Computed static permittivity and minimum optical phonon frequency for crystals that contain aluminium

We computed the static permittivity and minimum optical phonon frequency of 14 crystals that contain aluminium at the PBE level in Quantum ESPRESSO, and the table gathers the values.

```json
[
  {"crystal": "Al2GaInN4", "structure": "P-42m", "static relative permittivity": 10, "min. optical phonon at Γ (cm⁻¹)": 151.33},
  {"crystal": "Al2InP3", "structure": "Pmm2", "static relative permittivity": 12, "min. optical phonon at Γ (cm⁻¹)": 58.63},
  {"crystal": "AlCl3", "structure": "P321", "static relative permittivity": 20, "min. optical phonon at Γ (cm⁻¹)": 41.55},
  {"crystal": "Al3BP4", "structure": "P-43m", "static relative permittivity": 11, "min. optical phonon at Γ (cm⁻¹)": 157.07},
  {"crystal": "GaAlN2", "structure": "P4/mmm", "static relative permittivity": 34, "min. optical phonon at Γ (cm⁻¹)": 217.83},
  {"crystal": "Al2InN3", "structure": "Cmc2_1", "static relative permittivity": 11, "min. optical phonon at Γ (cm⁻¹)": 125.94},
  {"crystal": "YAl3N4", "structure": "P3m1", "static relative permittivity": 11, "min. optical phonon at Γ (cm⁻¹)": 77.43},
  {"crystal": "LaAlO3", "structure": "I4/mcm", "static relative permittivity": 30, "min. optical phonon at Γ (cm⁻¹)": -49.04},
  {"crystal": "Al2O3", "structure": "R-3", "static relative permittivity": 10, "min. optical phonon at Γ (cm⁻¹)": 263.70},
  {"crystal": "Al2GaN3", "structure": "Cmc2_1", "static relative permittivity": 9, "min. optical phonon at Γ (cm⁻¹)": 174.04},
  {"crystal": "ScAlN2", "structure": "P3m1", "static relative permittivity": 12, "min. optical phonon at Γ (cm⁻¹)": 203.27},
  {"crystal": "AlN", "structure": "P6_3/mmc", "static relative permittivity": 34, "min. optical phonon at Γ (cm⁻¹)": 182.13},
  {"crystal": "YAlN2", "structure": "P-4m2", "static relative permittivity": 12, "min. optical phonon at Γ (cm⁻¹)": 235.39},
  {"crystal": "Al2S3", "structure": "R-3c", "static relative permittivity": 15, "min. optical phonon at Γ (cm⁻¹)": 165.95}
]
```

The minimum optical phonon frequency and the static permittivity vary largely independently of each other across the table. Looking at the minimum optical phonon frequency, the largest value belongs to Al2O3 (263.70 cm⁻¹) and the smallest to LaAlO3 (−49.04 cm⁻¹). In the table of phonon frequencies, a negative value stands for an imaginary mode. Where such a value appears, the structure is not stable as given.